A survey of density and mean nearest-neighbour distance in crystals of space group P6_3/mmc

The following table gathers calculated values of the density and mean nearest-neighbour distance for 11 crystals of space group P6_3/mmc. All of them come from r2SCAN+D3(BJ) calculations carried out in the unnamed code.

```json
[
  {"crystal": "GeO2", "density (g/cm³)": 2.809, "mean nearest-neighbour distance (Å)": 1.7125},
  {"crystal": "CuScO2", "density (g/cm³)": 4.640, "mean nearest-neighbour distance (Å)": 1.8897},
  {"crystal": "SrTiO3", "density (g/cm³)": 4.991, "mean nearest-neighbour distance (Å)": 2.0779},
  {"crystal": "Ti3GeC2", "density (g/cm³)": 5.503, "mean nearest-neighbour distance (Å)": 2.2046},
  {"crystal": "TaS2", "density (g/cm³)": 6.939, "mean nearest-neighbour distance (Å)": 2.4658},
  {"crystal": "VSe2", "density (g/cm³)": 5.669, "mean nearest-neighbour distance (Å)": 2.4877},
  {"crystal": "HfP", "density (g/cm³)": 9.816, "mean nearest-neighbour distance (Å)": 2.5771},
  {"crystal": "NbSe2", "density (g/cm³)": 6.229, "mean nearest-neighbour distance (Å)": 2.5980},
  {"crystal": "LiZrTa", "density (g/cm³)": 8.714, "mean nearest-neighbour distance (Å)": 2.7355},
  {"crystal": "Ti2In", "density (g/cm³)": 6.465, "mean nearest-neighbour distance (Å)": 2.7513},
  {"crystal": "BaAgBi", "density (g/cm³)": 7.695, "mean nearest-neighbour distance (Å)": 3.1331}
]
```

On the whole, the density is higher in crystals whose mean nearest-neighbour distance is larger, although not in every case. One exception is Ti2In: its mean nearest-neighbour distance of 2.7513 Å is larger than that of HfP (2.5771 Å), but its density, 6.465 g/cm³, is lower than the 9.816 g/cm³ of HfP. Of the crystals in the table, HfP has the highest density, at 9.816 g/cm³, and GeO2 the lowest, at 2.809 g/cm³. For the 3 crystals that contain oxygen, the density averages 4.147 g/cm³. The other crystals in the table average 7.129 g/cm³.